Crystals that contain aluminium: computed static permittivity and elastic constant C12

For 13 crystals that contain aluminium, the static permittivity and elastic constant C12 given here come from PBEsol calculations run in VASP.

| crystal | static relative permittivity | C12 (GPa) |
|---|---|---|
| AlGaAg2O4 (P-3m1) | 11.0 | 88.19 |
| AlF3 (R-3c) | 4.8 | -41.46 |
| NbAlO4 (I-4m2) | 22.5 | 119.85 |
| Al5As2P3 (I-4m2) | 11.0 | 34.22 |
| Al4AsP3 (I-42m) | 10.8 | 63.29 |
| CaAlAsO (P6_3mc) | 12.7 | 49.23 |
| AlBO3 (R-3c) | 8.5 | 145.38 |
| AlInO3 (P6_3/mmc) | 10.3 | 151.61 |
| Al2AsP (R3m) | 11.0 | 51.21 |
| AlCdPS (R3m) | 10.1 | 50.39 |
| ScAlBi2O6 (P-6m2) | 37.8 | 135.41 |
| ZnAl2O4 (spinel) | 8.8 | 158.19 |
| Y2AlGaO6 (R3) | 25.2 | 163.65 |

The static permittivity ranges from 4.8 for AlF3 to 37.8 for ScAlBi2O6. No clear link between static permittivity and elastic constant C12 appears among these crystals.